## Distance to the site's neighbours, density of states near the Fermi level and change in volume per atom of point defects in crystals that contain tin: calculated values

Each row of the table is one of 16 point defects in crystals that contain tin. The columns give distance to the site's neighbours, density of states near the Fermi level and change in volume per atom, calculated with r2SCAN and the unnamed program.

```
crystal     crystal structure                      defect  mean distance to neighbours (Å)  DOS within 0.4 eV of the Fermi level (states/eV per atom)  change in volume (%)
Ge5Sn3                     Pm                    8.33% Ga                           2.4851                                                       0.10                 -1.53
Si7Sn3                    R3m                    4.76% As                           2.5309                                                       0.11                  0.34
VSn2                     Fddd                    12.5% Sb                           3.2576                                                       0.61                 -0.22
Ba5Ga5Sn                P-6m2  As-doped, cell of 44 atoms                           3.3978                                                       0.30                 -1.24
NiCuPdSn                 Pmmm                    12.5% Ag                           2.7484                                                       0.43                  0.67
CuAu5Sn6                P-3m1                      20% Zn                           2.7721                                                       0.34                 -0.82
AuSn                NiAs type  Ru-doped, cell of 32 atoms                           2.7431                                                       0.35                 -1.70
Ag5HgSn2                   Pm  As-doped, cell of 32 atoms                           3.0186                                                       0.26                 -0.59
Pt2Sn3               P6_3/mmc                    4.17% Al                           2.9709                                                       0.30                 -1.02
SiGe2Sn                Pmn2_1  In-doped, cell of 32 atoms                           2.6103                                                       0.09                 -0.17
V3Sn                    Pm-3n                    4.17% Mo                           2.8782                                                       1.21                  0.36
Ni9Sn2Sb               P4/mmm  Fe-doped, cell of 48 atoms                           2.6224                                                       0.62                  0.40
Ni3Sn3Bi                   Cm                    6.67% Cu                           2.7258                                                       0.42                  0.57
Sn4TeSe2S5                 Cm  Sb-doped, cell of 24 atoms                           2.9365                                                       0.16                  2.36
Cu3Sn                P6_3/mmc  Bi-doped, cell of 24 atoms                           2.8407                                                       0.25                  2.23
CoSn2                  I4/mcm  Ni-doped, cell of 24 atoms                           2.7334                                                       0.47                  0.41
```

Plotting the density of states near the Fermi level against the distance to the site's neighbours would give a scattered picture. In this table the two show no clear connection. The distance to the site's neighbours hardly separates In-doped SiGe2Sn from Fe-doped Ni9Sn2Sb: 2.6103 Å against 2.6224 Å. The density of states near the Fermi level separates them clearly: 0.09 states/eV per atom against 0.62 states/eV per atom.